This file holds density, formation energy and volume per atom for 12 crystals that contain titanium. The values come from PET-OMAD-S calculations run in UPET.

```
crystal      structure  density (g/cm³)  formation energy (eV/atom)  volume per atom (Å³)
Cs2TiBr2Cl4       Imm2             3.69                      −1.837                  30.8
Ti2CS         P6_3/mmc             4.80                      −1.403                  12.1
Ti2SnPbS6       P4/mmm             4.93                      −0.781                  20.7
Ti10SiGe5         Amm2             5.80                      −0.779                  15.6
TiPdGe           P-62m             8.25                      −0.756                  15.2
ZrTiSiGe          Pmmm             6.04                      −0.584                  16.5
TiSiGe            C2/c             5.62                      −0.580                  14.6
TiTaRu2         P4/mmm            12.09                      −0.541                  14.8
TiSb         NiAs type             6.61                      −0.514                  21.3
TiZnTe4           P2/m             6.45                      −0.339                  26.8
TiTa2W3           P2/m            16.38                      −0.032                  16.2
TiTa         CsCl type            11.27                       0.092                  16.9
```

In this table, the formation energy says little about the volume per atom. The volume per atom is largest for Cs2TiBr2Cl4 and smallest for Ti2CS. The values are 30.8 Å³ and 12.1 Å³.